Calculated mean nearest-neighbour distance and band gap for crystals of space group Imm2 that contain selenium

The mean nearest-neighbour distance and band gap shown for these 12 crystals of space group Imm2 that contain selenium come from PBEsol calculations run in the unnamed plane-wave code. The mean atomic mass is not a calculated result but follows from the formula.

| crystal | mean nearest-neighbour distance (Å) | mean atomic mass (u) | band gap (eV) |
|---|---|---|---|
| Cd3Te2Se | 2.70 | 111.9 | 0.5 |
| LiIn2BiSeS | 2.58 | 92.8 | 0.0 |
| MgSn2Pb2Se5 | 2.89 | 107.1 | 0.0 |
| Be4SnSe4S | 2.26 | 50.3 | 0.1 |
| Ba3In2Se3O3 | 2.44 | 84.2 | 0.5 |
| GeBi2Te3Se | 2.83 | 136.1 | 0.0 |
| ZnCd2SeS2 | 2.41 | 72.2 | 1.0 |
| Zn3Te2Se | 2.51 | 88.4 | 1.0 |
| Mg4CdSe4S | 2.54 | 55.8 | 2.0 |
| GeSb2Te3Se | 2.78 | 111.1 | 0.0 |
| Hg3Te2Se | 2.71 | 156.0 | 0.0 |
| GeBi2Te2Se2 | 2.76 | 129.1 | 0.0 |

As a rule, the mean nearest-neighbour distance is larger where the mean atomic mass is higher, with some exceptions. One exception is Hg3Te2Se. It has a higher mean atomic mass than MgSn2Pb2Se5, 156.0 u against 107.1 u, but a smaller mean nearest-neighbour distance, 2.71 Å against 2.89 Å. With one element replaced by the next in its group, the mean nearest-neighbour distance grows each time: Zn3Te2Se 2.51 Å, Cd3Te2Se 2.70 Å, Hg3Te2Se 2.71 Å. The band gaps from PBEsol are usually smaller than those found by measurement.